# Films that contain sulfur: calculated surface energy and density of states near the Fermi level

What follows is a table of 6 films that contain sulfur with their surface energy and density of states near the Fermi level, each value calculated with PBEsol in VASP.

```
crystal        crystal structure    film  surface energy (J/m²)  DOS within 0.2 eV of the Fermi level (states/eV per atom)
NbS2(001)                 rutile   4.9 Å                  1.075                                                        0.5
NiS(001)               rock salt  18.6 Å                  0.470                                                        0.8
CsCoCuS2(100)              I-4m2   3.8 Å                  0.382                                                        0.6
ScBS3(100)                 I-4m2   5.1 Å                  0.953                                                        0.2
GaCuSO(11-20)               P3m1   5.2 Å                  0.227                                                        0.2
VS2(100)                  rutile  14.2 Å                  0.528                                                        0.8
```

The density of states near the Fermi level and the surface energy do not seem to be connected in any obvious way here.